Gap between filled and empty levels and maximum atomic spin moment results for point defects in crystals that contain gallium

This record gives calculated gap between filled and empty levels and maximum atomic spin moment for 13 point defects in crystals that contain gallium. The calculations were run in the unnamed plane-wave code with HSE06. Before these calculations, all structures were relaxed with r2SCAN.

| crystal | crystal structure | defect | gap between filled and empty levels (eV) | max. spin moment of an atom (μB) |
|---|---|---|---|---|
| TaGa2SbO8 | Cmmm | Ga vacancy, cell of 23 atoms | 1.9 | 0.84 |
| Al2GaInN4 | P-42m | N interstitial, cell of 65 atoms | 2.4 | 0.24 |
| AlGa3P4 | P-43m | Ni-doped, cell of 32 atoms | 0.7 | 1.42 |
| MgGaInO4 | R3m | Cd-doped, cell of 28 atoms | 0.0 | 0.20 |
| Sc3Al2GaN6 | R3 | N vacancy (site 2 of 4), cell of 23 atoms | 0.9 | 0.07 |
| AlGa2InAs4 | P-4m2 | Cd-doped, cell of 32 atoms | 0.0 | 0.10 |
| Zn3Ga2Se6 | R3 | Ga vacancy (site 1 of 2), cell of 43 atoms | 0.1 | 0.47 |
| Ga2SeS2 | I4_1md | Sn-doped, cell of 30 atoms | 0.9 | 0.23 |
| YGa2N3 | P3m1 | N interstitial, cell of 25 atoms | 1.4 | 0.31 |
| ScZn3GaO6 | R3m | Zn vacancy (site 3 of 3), cell of 32 atoms | 0.4 | 0.67 |
| Sc3AlGaN5 | Cm | Sc vacancy (site 3 of 3), cell of 29 atoms | 0.0 | 0.64 |
| Ga3InN4 | P6_3mc | Ga interstitial, cell of 49 atoms | 0.1 | 0.10 |
| ScGaSiGeO7 | P1 | B-doped, cell of 44 atoms | 2.2 | 0.50 |

The maximum atomic spin moment was largest for Ni-doped AlGa3P4 (1.42 μB) and smallest for the N vacancy in Sc3Al2GaN6 (0.07 μB). The gap between filled and empty levels did not follow the maximum atomic spin moment in any evident way.